The change in volume per atom and distance to the site's neighbours of the 11 niobium-doped crystals in the following table are calculated values, obtained with HISS as implemented in the unnamed code.

```
crystal   crystal structure                      defect  change in volume (%)  mean distance to neighbours (Å)
TiCr2           cubic Laves  Nb-doped, cell of 24 atoms                 0.506                            2.845
YZrN2                  R-3m  Nb-doped, cell of 28 atoms                -0.831                            2.331
Ti2AlC             P6_3/mmc  Nb-doped, cell of 32 atoms                 0.336                            2.132
Sc2C              CdI2 type  Nb-doped, cell of 27 atoms                -1.828                            2.096
Si2N2O               Cmc2_1  Nb-doped, cell of 40 atoms                 2.577                            1.948
Ti5Si3             P6_3/mcm  Nb-doped, cell of 48 atoms                 0.342                            2.609
SrTa2O6              P4/mmm  Nb-doped, cell of 36 atoms                -0.063                            1.973
AlRu              CsCl type  Nb-doped, cell of 32 atoms                 1.717                            2.757
TaAl4Ir5             P4/mmm  Nb-doped, cell of 40 atoms                 0.011                            2.858
SiC                  P6_3mc  Nb-doped, cell of 32 atoms                 2.775                            2.035
TaMoN                P4/nmm  Nb-doped, cell of 24 atoms                 0.025                            2.216
```

The change in volume per atom ranges from -1.828 % for Nb-doped Sc2C up to 2.775 % for Nb-doped SiC. The values give no clear sign that the change in volume per atom depends on the distance to the site's neighbours here.